Below are mean nearest-neighbour distance, band gap and density for 9 crystals that contain oxygen. The values were computed with TPSS, using VASP.

```
crystal,structure,mean nearest-neighbour distance (Å),band gap (eV),density (g/cm³)
Mg5HgO6,Cmmm,2.1187,0.00,5.41
NbPbO3,cubic perovskite,2.2026,0.00,8.59
TiSnO3,cubic perovskite,2.1255,1.06,5.89
BaTiO3,P4mm,2.1339,1.80,5.96
SnSiO4,P2_1/c,1.8251,2.15,5.87
SnSiO4,Imm2,1.6994,2.97,2.70
ScAlGa2O6,R3,1.9290,3.94,5.10
Mg2TiO4,spinel,1.9226,4.50,3.56
SrSO3,P2_1/m,1.7627,4.63,3.85
```

In most cases, the higher the density, the smaller the band gap. Compare BaTiO3 and Mg5HgO6: density 5.96 g/cm³ against 5.41 g/cm³, band gap 1.80 eV against 0.00 eV. Here the higher density comes with a band gap that is larger.